Exercise: substitution energy and distance to the site's neighbours for a set of point defects in crystals that contain antimony

The values in the table were not taken from experiment but calculated with PET-MAD-S 1.6 in UPET: they gave the substitution energy and distance to the site's neighbours of 13 point defects in crystals that contain antimony.

<table>
<tr><th>crystal</th><th>crystal structure</th><th>defect</th><th>substitution energy (eV)</th><th>mean distance to neighbours (Å)</th></tr>
<tr><td>Ba2AlSbO6</td><td>Fm-3m</td><td>Zn-doped, cell of 40 atoms</td><td>4.818</td><td>2.066</td></tr>
<tr><td>Cu3SbSe4</td><td>I-42m</td><td>S-doped, cell of 32 atoms</td><td>-0.196</td><td>2.326</td></tr>
<tr><td>AlIn2SbAs2</td><td>Imm2</td><td>Ge-doped, cell of 30 atoms</td><td>0.947</td><td>2.493</td></tr>
<tr><td>Ga2InSb3</td><td>P3m1</td><td>As-doped, cell of 24 atoms</td><td>-0.099</td><td>2.593</td></tr>
<tr><td>AlGa3SbAs3</td><td>Amm2</td><td>Cd-doped, cell of 32 atoms</td><td>0.800</td><td>2.621</td></tr>
<tr><td>PtSb2</td><td>Pa-3</td><td>Ir-doped, cell of 24 atoms</td><td>0.155</td><td>2.659</td></tr>
<tr><td>GaInSbAs</td><td>R3m</td><td>Mg-doped, cell of 28 atoms</td><td>-0.069</td><td>2.668</td></tr>
<tr><td>InSb3Te6</td><td>–</td><td>As-doped, sheet, cell of 20 atoms</td><td>0.626</td><td>2.729</td></tr>
<tr><td>AlGa2In2Sb5</td><td>Cm</td><td>Sn-doped, cell of 30 atoms</td><td>0.554</td><td>2.836</td></tr>
<tr><td>BiSb3Te6</td><td>–</td><td>I-doped, sheet, cell of 30 atoms</td><td>-0.154</td><td>2.879</td></tr>
<tr><td>LiSbSe2</td><td>–</td><td>Bi-doped, sheet, cell of 32 atoms</td><td>2.229</td><td>3.064</td></tr>
<tr><td>ScBi2SbTe6</td><td>–</td><td>Cd-doped, sheet, cell of 20 atoms</td><td>-0.178</td><td>3.086</td></tr>
<tr><td>BaZrAg2Sb4</td><td>P4mm</td><td>Hf-doped, cell of 32 atoms</td><td>0.636</td><td>3.237</td></tr>
</table>

We found no clear connection between distance to the site's neighbours and substitution energy among these crystals. In this set, the substitution energy ranged from -0.196 eV for S-doped Cu3SbSe4 to 4.818 eV for Zn-doped Ba2AlSbO6. A useful comparison was that of Bi-doped LiSbSe2 with Cd-doped ScBi2SbTe6. Their distances to the site's neighbours of 3.064 Å and 3.086 Å were almost equal, while their substitution energies of 2.229 eV and -0.178 eV were not. Averaged over the 4 crystals that contain aluminium, the substitution energy was 1.780 eV. The remaining crystals averaged 0.328 eV.

The defects carried no charge. Their energies assumed that atoms were exchanged with the pure elements.